All values in the table below are results of calculations with r2SCAN in the unnamed code. They give the density of states near the Fermi level and work function of 10 films with (010) faces. The crystal structures had previously been relaxed with PBE.

| crystal | crystal structure | film | DOS within 0.2 eV of the Fermi level (states/eV per atom) | work function (eV) |
|---|---|---|---|---|
| Zr3TiN2(010) | Amm2 | 15.4 Å | 0.71 | 3.3 |
| Ba3Al2Si2(010) | Immm | 7.7 Å | 0.64 | 3.2 |
| CoAgSn2(010) | Pmn2_1 | 13.8 Å | 0.62 | 4.6 |
| GdScSi2(010) | Amm2 | 8.3 Å | 0.62 | 3.5 |
| TiSi(010) | – | 7 Å, Si at the surface | 0.60 | 4.0 |
| BaPd2BiSb(010) | Pmm2 | 12.2 Å | 0.51 | 3.8 |
| Al5Cu3Rh2(010) | Cm | 4.1 Å | 0.47 | 4.5 |
| HfWO4(010) | Cmmm | 3.5 Å | 0.39 | 4.8 |
| Mn2WB4(010) | Immm | 7.7 Å | 0.36 | 5.0 |
| IrMoO5(010) | Amm2 | 7.9 Å | 0.31 | 5.3 |

Of all crystals listed, IrMoO5(010) has the largest work function (5.3 eV) and Ba3Al2Si2(010) the smallest (3.2 eV). A larger work function goes, as a rule, with a lower density of states near the Fermi level. A counterexample is provided by CoAgSn2(010) and BaPd2BiSb(010). The work function is 4.6 eV for CoAgSn2(010) and 3.8 eV for BaPd2BiSb(010), so that of CoAgSn2(010) is larger. The density of states near the Fermi level is 0.62 states/eV per atom for CoAgSn2(010) and 0.51 states/eV per atom for BaPd2BiSb(010), so that of CoAgSn2(010) is higher. A mean work function of 3.6 eV is found for the 3 crystals that contain silicon, and one of 4.5 eV for the rest.